**Calculated distance to the site's neighbours and change in volume per atom of point defects in crystals that contain bismuth**

Calculations with MACE-MPA-0+D3(BJ) in MACE 0.3.16 provide the distance to the site's neighbours and change in volume per atom of 12 point defects in crystals that contain bismuth, which are set out in the table below.

| crystal | crystal structure | defect | mean distance to neighbours (Å) | change in volume (%) |
|---|---|---|---|---|
| Bi4Te3 | R-3m | 16.7% P | 2.97 | -4.73 |
| BiSb5Te6 | P3m1 | Se-doped, cell of 36 atoms | 2.84 | -0.72 |
| Bi3SbTe5Se | R3m | As-doped, cell of 40 atoms | 2.86 | -0.71 |
| Bi2Sb2Te5S | Cm | Ge-doped, cell of 30 atoms | 3.07 | -0.62 |
| Bi2SeO5 | Aem2 | Sn-doped, cell of 32 atoms | 1.97 | -0.55 |
| CuBiSeO | P4/nmm | H-doped, cell of 32 atoms | 2.37 | -0.51 |
| Bi2Te3 | R-3m | 12.5% Pb | 3.20 | -0.21 |
| BiI | C2/m | Sn-doped, cell of 24 atoms | 3.07 | 0.17 |
| Bi2SeO2 | I4/mmm | 7.69% Te | 3.56 | 0.58 |
| Cs2AgBiBr6 | Fm-3m | Cd-doped, cell of 40 atoms | 2.80 | 0.97 |
| Y2NiPdBi2 | R3m | Au-doped, cell of 24 atoms | 2.92 | 2.13 |
| Ti4Bi2O11 | C2/m | Se-doped, cell of 34 atoms | 2.53 | 4.94 |

Of all the crystals listed, Bi2SeO2 with 7.69% Te shows the largest distance to the site's neighbours (3.56 Å), while the smallest distance to the site's neighbours belongs to Sn-doped Bi2SeO5 (1.97 Å). No clear relation between the distance to the site's neighbours and the change in volume per atom emerges from these results.